### Crystals of space group P3m1 that contain selenium: volume per atom and formation energy

Here are calculated values for 17 crystals of space group P3m1 that contain selenium, covering volume per atom and formation energy, obtained with vdW-DF-C09 using SIESTA.

| crystal | volume per atom (Å³) | formation energy (eV/atom) |
|---|---|---|
| GaIn7WSe7 | 26.84 | -0.1667 |
| VWTe2Se2 | 22.41 | -0.3602 |
| WMoSe4 | 19.81 | -0.4009 |
| Pb2TeSe | 38.98 | -0.2747 |
| In4Te2SeS | 31.57 | -0.4027 |
| PtWSe4 | 20.90 | -0.2451 |
| Al4Se3S | 24.07 | -0.8019 |
| ScGe2SbSe5 | 24.08 | -0.7081 |
| MoSnSe4 | 22.91 | -0.3085 |
| GaIn7GeSe7 | 27.99 | -0.3545 |
| Al4Te2SeS | 27.06 | -0.5601 |
| W2TeSe2S | 20.76 | -0.4761 |
| GaIn7TeSe7 | 29.16 | -0.4568 |
| Ga4Te2SeS | 26.84 | -0.4525 |
| Nb2SeS3 | 19.46 | -1.2967 |
| GaIn2Se4 | 27.88 | -0.4740 |
| In4Se3S | 28.48 | -0.5400 |

Pb2TeSe has the largest volume per atom in the table at 38.98 Å³, while Nb2SeS3 has the smallest at 19.46 Å³. Sorting by formation energy tells little about the volume per atom here, as the two do not appear to be related. Despite a very similar formation energy, -0.4009 eV/atom and -0.4027 eV/atom, the volume per atom of WMoSe4 (19.81 Å³) is clearly different from that of In4Te2SeS (31.57 Å³). The series Al4Te2SeS 27.06 Å³, Ga4Te2SeS 26.84 Å³, In4Te2SeS 31.57 Å³ changes only one element, moving down a group, but the volume per atom does not follow a single direction. For the 5 crystals that contain tungsten, the mean volume per atom is 22.14 Å³. The rest of the table averages 27.37 Å³.